Calculated values: mean nearest-neighbour distance, band gap, formation energy and density of states near the Fermi level of crystals that contain rubidium

The table below lists the mean nearest-neighbour distance, band gap, formation energy and density of states near the Fermi level of 12 crystals that contain rubidium, calculated with PBE in VASP.

```
crystal     structure  mean nearest-neighbour distance (Å)  band gap (eV)  formation energy (eV/atom)  DOS within 0.2 eV of the Fermi level (states/eV per atom)
RbInCuN2        P-4m2                                2.359            0.0                      0.4900                                                       0.92
RbSe4I          F-43m                                3.057            0.0                      0.1253                                                       1.68
RbB2C6           Amm2                                1.651            0.0                     -0.0788                                                       0.23
RbC8           P6/mmm                                1.638            0.0                     -0.1485                                                       0.24
RbTaCuN2        P-4m2                                2.275            0.0                     -0.2389                                                       0.61
Rb2Bi3           Fmmm                                3.389            0.0                     -0.2863                                                       0.31
RbNi2As2       I4/mmm                                2.595            0.0                     -0.3794                                                       0.57
Rb2HfCdSe4      P-6m2                                2.778            0.0                     -0.8030                                                       0.55
RbRu2BiO6      P4/mmm                                2.125            0.0                     -1.0584                                                       0.49
RbScRu2O6      P4/mmm                                2.093            0.0                     -1.4436                                                       0.57
RbTiSeO          Pmm2                                2.309            0.0                     -1.5490                                                       0.45
RbLaIrO4         I4mm                                2.156            0.0                     -1.7595                                                       0.61
```

At 0.4900 eV/atom, RbInCuN2 has the highest formation energy in the table, and RbLaIrO4, at -1.7595 eV/atom, has the lowest. The mean nearest-neighbour distance and the formation energy of these crystals show no evident connection. Such calculations leave open whether all the crystals listed can be made, and some exist only as theoretical structures.